## Change in volume per atom and distance to the site's neighbours of point defects in crystals that contain gallium

Calculations with PET-OMat-S in UPET give the change in volume per atom and distance to the site's neighbours for the 10 point defects in crystals that contain gallium in the table below.

| crystal | crystal structure | defect | change in volume (%) | mean distance to neighbours (Å) |
|---|---|---|---|---|
| Ga2In3N5 | Cm | Pb-doped, cell of 30 atoms | 1.3 | 2.231 |
| Al2Ga4As3P3 | P3m1 | Si-doped, cell of 36 atoms | 0.6 | 2.417 |
| Zr3Mn2Ga6 | Pmmn | 8.33% Ge | -0.1 | 2.770 |
| Al3Ga2N5 | R-3m | 16.7% Si | -1.6 | 1.960 |
| AlGa5As6 | Cm | 20% Sn | 5.9 | 2.682 |
| YGa3N4 | P3m1 | 6.25% Ge | 3.5 | 2.516 |
| GaInAsP | Cm | 25% Pb | 5.2 | 2.761 |
| SrAlGaTe4 | I222 | La-doped, cell of 28 atoms | -2.1 | 3.435 |
| GaN | wurtzite | C-doped, cell of 36 atoms | 0.7 | 1.950 |
| AlGaIn3N5 | R3m | Pb-doped, cell of 40 atoms | 2.6 | 2.247 |

The change in volume per atom and the distance to the site's neighbours do not appear to be related in any clear way here. If we take the 5 crystals that contain nitrogen, their distance to the site's neighbours averages 2.181 Å. For the rest of the table the average is 2.813 Å.